### A comparison of c-axis Drude plasma energy, Fermi velocity and product of resistivity and mean free path across crystals that contain tellurium

The c-axis Drude plasma energy, Fermi velocity and product of resistivity and mean free path shown below were computed for 11 crystals that contain tellurium using PBEsol in VASP 6.6.1. The mean atomic mass simply reflects the formula of each crystal and is not a calculated result.

| crystal | c-axis Drude plasma energy (eV) | mean Fermi velocity (×10⁵ m/s) | mean atomic mass (u) | resistivity × mean free path (×10⁻¹⁶ Ω m²) |
|---|---|---|---|---|
| AsTe2 (CdI2 type) | 10.32 | 9.9 | 110.04 | 7.17 |
| GaAgTe2 (R-3m) | 5.67 | 7.3 | 108.20 | 11.21 |
| PtTe (WC type) | 6.99 | 5.2 | 161.34 | 11.54 |
| GaInTe2 (R-3m) | 6.45 | 9.4 | 109.94 | 12.14 |
| IrTe2 (CdI2 type) | 4.16 | 6.0 | 149.14 | 12.62 |
| YTe (WC type) | 3.39 | 2.7 | 108.25 | 12.91 |
| NbTe2 (CdI2 type) | 2.84 | 4.6 | 116.04 | 15.38 |
| PtTe2 (CdI2 type) | 4.41 | 5.8 | 150.09 | 16.23 |
| GaHgTe2 (R-3m) | 5.50 | 10.4 | 131.38 | 19.87 |
| VAgTe2 (R-3m) | 1.88 | 1.7 | 103.50 | 20.55 |
| Sc2GeTe (R-3m) | 2.65 | 5.9 | 72.54 | 38.49 |

Among these crystals, Sc2GeTe has the largest product of resistivity and mean free path, at 38.49 ×10⁻¹⁶ Ω m², while AsTe2 has the smallest, at 7.17 ×10⁻¹⁶ Ω m². The product of resistivity and mean free path and the c-axis Drude plasma energy broadly move in opposite directions: where the product of resistivity and mean free path is larger, the c-axis Drude plasma energy is usually lower. An example of an exception is provided by GaHgTe2 and YTe. The product of resistivity and mean free path is larger for GaHgTe2 (19.87 ×10⁻¹⁶ Ω m²) than for YTe (12.91 ×10⁻¹⁶ Ω m²), but the c-axis Drude plasma energy is higher for GaHgTe2, at 5.50 eV against 3.39 eV.